### Crystals that contain tin: calculated density and mean nearest-neighbour distance

Below are calculated values of the density and mean nearest-neighbour distance for 8 crystals that contain tin, obtained with SCAN+rVV10 in VASP.

\begin{tabular}{lrrr}
\hline
crystal & structure & density (g/cm³) & mean nearest-neighbour distance (Å) \\
\hline
BeSnP2 & I-42d & 4.00 & 2.27 \\
BeSnAs2 & I-42d & 5.24 & 2.35 \\
Mg2GeSnAs2P2 & C2 & 3.82 & 2.44 \\
Mg2GeSnAs4 & I-4 & 4.32 & 2.50 \\
BeSnSb2 & I-42d & 5.55 & 2.54 \\
SnS2 & CdI2 type & 4.39 & 2.57 \\
CdSnAs2 & I-42d & 5.65 & 2.63 \\
HgSnS2 & P3m1 & 5.91 & 2.81 \\
\hline
\end{tabular}

At one end of the range sits HgSnS2, whose density is 5.91 g/cm³, and at the other end sits Mg2GeSnAs2P2, with 3.82 g/cm³. There is a general tendency for the density to be higher where the mean nearest-neighbour distance is larger.

Mg2GeSnAs4 and BeSnAs2 run against this tendency. Although the mean nearest-neighbour distance of Mg2GeSnAs4 is larger, 2.50 Å as against 2.35 Å, its density (4.32 g/cm³) is lower than that of BeSnAs2 (5.24 g/cm³). Along BeSnP2 4.00 g/cm³, BeSnAs2 5.24 g/cm³, BeSnSb2 5.55 g/cm³, with only one element changing down its group, the density goes up each time.